Listed are 7 crystals of space group I4/mcm with their formation energy, mean nearest-neighbour distance and density, as calculated in Quantum ESPRESSO 7.5 with PBEsol.

| crystal | formation energy (eV/atom) | mean nearest-neighbour distance (Å) | density (g/cm³) |
|---|---|---|---|
| MgTiO3 | -2.82 | 1.98 | 3.86 |
| PdGe2 | -0.23 | 2.60 | 8.46 |
| Ba3GaO5 | -2.35 | 2.23 | 6.15 |
| CoSn2 | -0.12 | 2.70 | 9.27 |
| CaMoO3 | -2.44 | 2.07 | 5.24 |
| SrTiO3 | -3.28 | 2.08 | 5.18 |
| CaTiO3 | -3.26 | 2.04 | 4.08 |

A tendency showed between formation energy and density: the two mostly rose together. Against this tendency, MgTiO3 had a higher formation energy than SrTiO3 (-2.82 eV/atom and -3.28 eV/atom) but a lower density (3.86 g/cm³ and 5.18 g/cm³). At the top of the range in formation energy stood CoSn2 with -0.12 eV/atom, and at the bottom SrTiO3 with -3.28 eV/atom.